Here I have collected maximum shift of a host atom and outward shift of the neighbours for 11 point defects in crystals that contain sulfur. All values were calculated with LDA, using CP2K 2026.2.

| crystal | crystal structure | defect | max. shift of a host atom (Å) | mean outward shift of neighbours (Å) |
|---|---|---|---|---|
| Mo4Te2Se5S | Pm | Se-on-Te antisite (site 2 of 2), cell of 24 atoms | 0.031 | -0.03 |
| Sn3SeS2 | P-3m1 | S-on-Se antisite, cell of 24 atoms | 0.047 | -0.05 |
| PbS | rock salt | Pb-on-S antisite, cell of 54 atoms | 0.081 | 0.08 |
| Sn3Se2S | P-3m1 | Sn-on-S antisite, cell of 24 atoms | 0.097 | 0.02 |
| SnS2 | CdI2 type | Sn-on-S antisite, +1% biaxial strain in the (0001) plane, cell of 27 atoms | 0.127 | -0.08 |
| GaInS2 | P-6m2 | In-on-Ga antisite, cell of 32 atoms | 0.158 | 0.14 |
| TiSnTe2S2 | P3m1 | Te vacancy (next to 3 Ti), cell of 23 atoms | 0.184 | 0.16 |
| CdHg2S3 | P3m1 | Hg vacancy (site 1 of 2), cell of 23 atoms | 0.240 | -0.19 |
| TiCdSb2S6 | R3 | Sb vacancy (site 2 of 2), cell of 29 atoms | 0.261 | -0.02 |
| Sn2SeS3 | Pm | Sn vacancy (next to 5 S and 1 Se), cell of 23 atoms | 0.673 | -0.03 |
| Zn2SeS | P-4m2 | Se vacancy, cell of 31 atoms | 0.674 | -0.23 |

Knowing the outward shift of the neighbours of a crystal here says little about its maximum shift of a host atom.